**Films that contain tin: band gap, ionisation energy and electron affinity**

The table lists band gap, ionisation energy and electron affinity for 9 films that contain tin. All values were calculated with r2SCAN in VASP 6.6.1.

| crystal | crystal structure | film | band gap (eV) | ionisation energy (eV) | electron affinity (eV) |
|---|---|---|---|---|---|
| GeSn(001) | Pmma | 12.3 Å, H-capped | 0.172 | 4.690 | 4.519 |
| IrSnSe(100) | P2_1/c | 11.8 Å | 0.285 | 4.333 | 4.049 |
| Sn2Te5(010) | C2/m | 10.7 Å | 0.515 | 4.681 | 4.166 |
| Ba2SnPbO6(100) | I4/m | 11.8 Å | 0.598 | 6.157 | 5.559 |
| BeCdSn2P4(100) | I-4 | 8.5 Å | 1.072 | 4.973 | 3.901 |
| SiSn(10-10) | wurtzite | 7.3 Å, H-capped | 1.193 | 4.727 | 3.534 |
| SiGeSn(11-20) | P3m1 | 6.2 Å, H-capped | 1.589 | 4.794 | 3.204 |
| Cs2SnBr6(111) | Fm-3m | 12.5 Å | 2.046 | 6.563 | 4.517 |
| SnC(110) | zinc blende | 3.6 Å, H-capped | 3.275 | 5.139 | 1.864 |

As a rule, a larger band gap comes with a higher ionisation energy. The rule is not strict. SiGeSn(11-20) and Ba2SnPbO6(100) are one exception. The band gap of SiGeSn(11-20) is larger (1.589 eV against 0.598 eV). But its ionisation energy is lower (4.794 eV against 6.157 eV).